## Computed elastic constant C11 and maximum zone-centre phonon frequency without LO shift: crystals that contain antimony

For 10 crystals that contain antimony, the elastic constant C11 and maximum zone-centre phonon frequency without LO shift were calculated with PBE. The calculations were run in Quantum ESPRESSO, and the results are collected in the table. Mean atomic masses are taken from the formulas and are not results of the calculations.

| crystal | structure | C11 (GPa) | mean atomic mass (u) | max. phonon at Γ, no LO shift (cm⁻¹) |
|---|---|---|---|---|
| AlB2SbP2 | P3m1 | 199.7 | 39 | 690 |
| Li2TaSbO6 | R3 | 250.8 | 41 | 815 |
| Al4SbAsP2 | R3m | 124.7 | 46 | 422 |
| Ba2AlSbO6 | P4/mmm | 257.3 | 52 | 628 |
| PbSbAsO6 | P312 | 223.8 | 56 | 647 |
| Al2SbAs | R3m | 105.0 | 63 | 346 |
| AlSb | zinc blende | 76.8 | 74 | 304 |
| K5AuSb2 | R-3m | 30.7 | 79 | 160 |
| Ga4BiSb3 | P-4m2 | 74.9 | 107 | 208 |
| SnSb | rock salt | 121.2 | 120 | 74 |

- Crystals with a higher maximum zone-centre phonon frequency without LO shift tend to have a higher elastic constant C11 as well.
- This does not hold for every pair. AlB2SbP2 has a higher maximum zone-centre phonon frequency without LO shift than Ba2AlSbO6 (690 cm⁻¹ against 628 cm⁻¹), but a lower elastic constant C11 (199.7 GPa against 257.3 GPa).
- For AlSb and SnSb, too, the tendency does not hold. The maximum zone-centre phonon frequency without LO shift of AlSb is higher (304 cm⁻¹ against 74 cm⁻¹), but an elastic constant C11 of 76.8 GPa is calculated for AlSb, which is lower than the 121.2 GPa obtained for SnSb.
- The mean elastic constant C11 is 244.0 GPa for the 3 crystals that contain oxygen and 104.7 GPa for all others.
- The highest elastic constant C11 in the table is found for Ba2AlSbO6 (257.3 GPa), the lowest for K5AuSb2 (30.7 GPa).

Not all of these crystals are necessarily possible to make. Calculations of this kind cannot show this, and some of the crystals exist only on paper.